### Density and volume per atom across a set of crystals that contain nickel

Using UPET with PET-MAD-S 1.6, the density and volume per atom were calculated for 10 crystals that contain nickel. The table below shows what came out. Unlike the other columns, the mean atomic mass needs no calculation of this kind. We can work it out from the formula alone.

```
crystal              density (g/cm³)  volume per atom (Å³)  mean atomic mass (u)
NiTe2 (Pa-3)                   7.923                  21.9                 104.6
TaNi2 (I4/mmm)                12.782                  12.9                  99.4
In3Ni2 (P-3m1)                 8.768                  17.5                  92.4
NiRhAs (P4/nmm)               10.016                  13.1                  78.8
Hf2Ni3Si4 (Cmce)               8.973                  13.3                  71.7
La3Ni4Si4 (Immm)               6.251                  18.4                  69.4
LiLaNi (P-62m)                 5.630                  20.1                  68.2
NbAl2Ni9 (P4/mmm)              8.252                  11.3                  56.3
Mn2FeNi (P4/mmm)               9.073                  10.3                  56.1
ScNi2 (cubic Laves)            6.705                  13.4                  54.1
```

In this table, a larger volume per atom mostly comes with a lower density. We should read this as a tendency, since not every pair of crystals follows it. NiTe2 does not follow this pattern. Its volume per atom of 21.9 Å³ is larger than the 18.4 Å³ of La3Ni4Si4, yet its density, 7.923 g/cm³, is higher than that of La3Ni4Si4 (6.251 g/cm³). The atoms of NiTe2 have a mean mass of 104.6 u, compared with 69.4 u for La3Ni4Si4. This is why NiTe2 is the denser crystal even though its atoms take up more room. Density equals the mean atomic mass divided by the volume per atom, and here the larger mass wins. Let us look at one more case that does not follow the pattern. For TaNi2 the volume per atom is 12.9 Å³ and for Mn2FeNi it is 10.3 Å³, so TaNi2 has the larger volume per atom. Even so, its density of 12.782 g/cm³ is higher than the value of 9.073 g/cm³ for Mn2FeNi. Why is TaNi2 the denser of the two, even though its volume per atom is larger? The answer is the mass of its atoms. On average they weigh 99.4 u, against 56.1 u for Mn2FeNi. Density is the mean atomic mass divided by the volume per atom, so the heavier atoms more than make up for the extra room. The crystal with the largest volume per atom is NiTe2 (21.9 Å³), and the one with the smallest volume per atom is Mn2FeNi (10.3 Å³).